### Values of mean nearest-neighbour distance, work function and density of states near the Fermi level for films with (111) faces that contain gold

Below are 11 films with (111) faces that contain gold with their mean nearest-neighbour distance, work function and density of states near the Fermi level. The values come from calculations with PBEsol, run in GPAW.

```
crystal	crystal structure	film	mean nearest-neighbour distance (Å)	work function (eV)	DOS within 0.2 eV of the Fermi level (states/eV per atom)
Al2In4Au3(111)	–	11 Å, Al at the surface	2.7768	4.351	0.39
Ni2Au3(111)	–	12 Å, Ni at the surface	2.6639	4.928	1.62
Ga2Au(111)	antifluorite	10.5 Å	2.6359	4.326	0.44
Ni3Au2(111)	–	10 Å, Au at the surface	2.4400	5.152	1.21
AuPd2(111)	–	13 Å, Au at the surface	2.7398	5.304	1.34
Fe2Au3(111)	–	12 Å, Fe at the surface	2.7137	4.481	1.05
Al2Au3(111)	–	12 Å, Al at the surface	2.7731	4.314	0.42
Au(111)	fcc	11.8 Å	2.9013	5.322	0.31
Al2Au(111)	antifluorite	13.9 Å	2.5776	4.332	0.44
In2Au(111)	antifluorite	15.1 Å	2.8248	4.137	0.40
Ga4In2Au3(111)	–	10 Å, In at the surface	2.6674	4.054	0.43
```

Where the mean nearest-neighbour distance is larger, the density of states near the Fermi level is mostly lower. This does not hold for AuPd2(111) and Ga2Au(111). AuPd2(111) has the larger mean nearest-neighbour distance of the two, 2.7398 Å against 2.6359 Å. Its density of states near the Fermi level of 1.34 states/eV per atom is higher than the 0.44 states/eV per atom of Ga2Au(111). Compare Ni2Au3(111) and Ga4In2Au3(111). Their mean nearest-neighbour distance is almost equal (2.6639 Å and 2.6674 Å), but their density of states near the Fermi level is not (1.62 states/eV per atom and 0.43 states/eV per atom).